Crystals of four elements: minimum direct gap and density

The table below lists the minimum direct gap and density of 14 crystals of four elements. All values were calculated with PBEsol in CP2K.

```
crystal     structure  minimum direct gap (eV)  density (g/cm³)
Sr2HfSnO6        I4/m                      3.8            6.948
Ba2ZrHfO6      P4/mmm                      3.5            7.268
NaIO2F2          Cmcm                      3.5            3.810
LaYGa2O6       P4/mmm                      3.4            6.753
KAsCO             R3m                      3.1            2.108
BaCdCl2F2        R-3m                      3.0            4.066
ZrHf2Pb3O9         Cm                      2.7            9.466
SrSn2PbO6       P-6m2                      2.4            6.665
Al4GaInN6          Cm                      2.4            4.521
Ba2ZrPbO6        I4/m                      1.9            7.152
ZnCdSi2S6          R3                      1.5            3.808
Y2ScInN4         R-3m                      1.4            6.179
Sc2HfPbO6      P4/mmm                      1.0            7.618
CaGaGeH          P3m1                      0.8            4.361
```

The density spans a range from 2.108 g/cm³ for KAsCO up to 9.466 g/cm³ for ZrHf2Pb3O9. These are the lowest and highest values in the table. The minimum direct gap and the density show no clear connection in these results. If we pick out the 4 crystals that contain hafnium, their mean density comes to 7.825 g/cm³. The others have a mean density of 4.942 g/cm³.